Calculations with PBE in FLEUR yield the band gaps of the 16 crystals that contain rubidium in the table. Structural relaxation had been carried out separately, with PBEsol. No calculation is needed for the mean atomic mass, which follows from the formula. Band gaps from PBE usually lie below the measured values.

| crystal | structure | mean atomic mass (u) | band gap (eV) |
|---|---|---|---|
| RbNbO3 | Amm2 | 45.27 | 2.208 |
| RbScS2 | R-3m | 48.64 | 1.712 |
| CsRbH2 | P4/mmm | 55.10 | 2.078 |
| RbKBrF | Pmmm | 55.87 | 4.601 |
| Rb4Cl3F | Pm-3m | 58.40 | 4.686 |
| Rb2S | antifluorite | 67.67 | 2.121 |
| Rb5NaSe3 | P-62m | 76.36 | 1.131 |
| RbBr | rock salt | 82.69 | 4.372 |
| Rb2GeSnBr6 | P4/mmm | 84.17 | 0.000 |
| RbGaTe2 | P6_3/mmc | 102.60 | 0.000 |
| RbI | rock salt | 106.18 | 3.936 |
| RbGeI3 | cubic perovskite | 107.76 | 0.259 |
| RbNdMgHg | F-43m | 113.65 | 0.000 |
| RbAuTe2 | P6_3/mmc | 134.41 | 0.000 |
| RbBi | P4/mmm | 147.22 | 0.000 |
| RbBi2 | cubic Laves | 167.81 | 0.000 |

For the 3 crystals that contain bromine, the band gap averages 2.991 eV. The remaining crystals average 1.395 eV. On the whole, the mean atomic mass falls as the band gap rises, though not in every case. An exception is RbBr: its band gap is larger than that of RbScS2 (4.372 eV against 1.712 eV), yet its mean atomic mass is higher (82.69 u against 48.64 u).